# Calculated volume per atom and formation energy of crystals that contain indium

For 7 crystals that contain indium, the table gives the volume per atom and formation energy as calculated with r2SCAN in GPAW 26.7.0. The column of mean atomic mass follows from the chemical formula and was not calculated.

```json
[
  {"crystal": "Zr4AlInN2 (P-6m2)", "mean atomic mass (u)": 67, "volume per atom (Å³)": 16.900, "formation energy (eV/atom)": -1.228},
  {"crystal": "BaInP (P6_3/mmc)", "mean atomic mass (u)": 94, "volume per atom (Å³)": 30.070, "formation energy (eV/atom)": -0.650},
  {"crystal": "AlGaIn8As10 (Cm)", "mean atomic mass (u)": 88, "volume per atom (Å³)": 27.152, "formation energy (eV/atom)": -0.418},
  {"crystal": "GaIn3P4 (P-43m)", "mean atomic mass (u)": 67, "volume per atom (Å³)": 24.340, "formation energy (eV/atom)": -0.400},
  {"crystal": "GaIn5As6 (Cm)", "mean atomic mass (u)": 91, "volume per atom (Å³)": 27.410, "formation energy (eV/atom)": -0.395},
  {"crystal": "In3AgSb2Se2 (P-4m2)", "mean atomic mass (u)": 107, "volume per atom (Å³)": 31.451, "formation energy (eV/atom)": -0.355},
  {"crystal": "Ga5InSb6 (P3m1)", "mean atomic mass (u)": 99, "volume per atom (Å³)": 29.690, "formation energy (eV/atom)": -0.232}
]
```

Crystals with a higher mean atomic mass tend to have a larger volume per atom as well, though not without exception. The tendency does not hold for Ga5InSb6 and BaInP. Although Ga5InSb6 has a higher mean atomic mass (99 u, compared with 94 u), its volume per atom is smaller: 29.690 Å³ against 30.070 Å³. The largest volume per atom in the table belongs to In3AgSb2Se2, the smallest volume per atom to Zr4AlInN2.